## Minimum direct gaps computed for crystals that contain lead

The minimum direct gaps given below for 8 crystals that contain lead come from calculations with PBEsol in FLEUR. All structures were relaxed with r2SCAN before these calculations. The mean atomic mass is not a result of the calculations but follows directly from the formula.

```
crystal       structure  mean atomic mass (u)  minimum direct gap (eV)
PbTe          rock salt                   167                    0.724
Pb2SeS           Pmn2_1                   131                    0.323
Pb4SeS3            Pmmm                   125                    0.272
Cs4SnPb3Br12      Im-3m                   112                    1.216
PbBrCl           P4/nmm                   108                    2.744
BaSn2PbO6          Amm2                    68                    1.271
TiSnPb2O6         Fm-3m                    68                    2.572
Al2SnPbO6         I-42m                    48                    1.256
```

- The mean atomic mass and the minimum direct gap broadly move in opposite directions: a higher mean atomic mass usually comes with a smaller minimum direct gap.
- A counterexample is PbBrCl, whose mean atomic mass (108 u) is higher than that of Al2SnPbO6 (48 u) but whose minimum direct gap (2.744 eV) is larger than the value for Al2SnPbO6 (1.256 eV).
- PbBrCl stands out with the largest minimum direct gap, 2.744 eV, whereas the smallest value, 0.272 eV, is found for Pb4SeS3.